Overview of density of states near the Fermi level and work function in films with (10-10) faces

Below are the density of states near the Fermi level and work function of 8 films with (10-10) faces. Every value was computed with PBEsol using VASP 6.6.1.

```json
[
  {"crystal": "PtTe2(10-10)", "crystal structure": "CdI2 type", "film": "7.0 Å", "DOS within 0.2 eV of the Fermi level (states/eV per atom)": 0.2, "work function (eV)": 4.886},
  {"crystal": "ZrHf2CN2(10-10)", "crystal structure": "P-3m1", "film": "11.2 Å", "DOS within 0.2 eV of the Fermi level (states/eV per atom)": 0.3, "work function (eV)": 3.786},
  {"crystal": "Cu(10-10)", "crystal structure": "hcp", "film": "13.1 Å", "DOS within 0.2 eV of the Fermi level (states/eV per atom)": 0.4, "work function (eV)": 4.769},
  {"crystal": "Zr4CN3(10-10)", "crystal structure": "–", "film": "11 Å, C at the surface", "DOS within 0.2 eV of the Fermi level (states/eV per atom)": 0.4, "work function (eV)": 4.619},
  {"crystal": "Ta2WN3(10-10)", "crystal structure": "–", "film": "9 Å, N at the surface", "DOS within 0.2 eV of the Fermi level (states/eV per atom)": 0.4, "work function (eV)": 4.667},
  {"crystal": "In3Ni2(10-10)", "crystal structure": "P-3m1", "film": "7.5 Å", "DOS within 0.2 eV of the Fermi level (states/eV per atom)": 0.5, "work function (eV)": 4.385},
  {"crystal": "VMoC2(10-10)", "crystal structure": "R-3m", "film": "3.5 Å", "DOS within 0.2 eV of the Fermi level (states/eV per atom)": 0.8, "work function (eV)": 4.332},
  {"crystal": "NiPd(10-10)", "crystal structure": "P-3m1", "film": "4.6 Å", "DOS within 0.2 eV of the Fermi level (states/eV per atom)": 1.9, "work function (eV)": 5.241}
]
```

Across these crystals, the work function and the density of states near the Fermi level do not appear to be related in any obvious way. In this set, ZrHf2CN2(10-10) has the smallest work function, at 3.786 eV, and NiPd(10-10) the largest work function, at 5.241 eV. The 3 crystals that contain carbon have a mean work function of 4.246 eV, compared with 4.790 eV for the rest.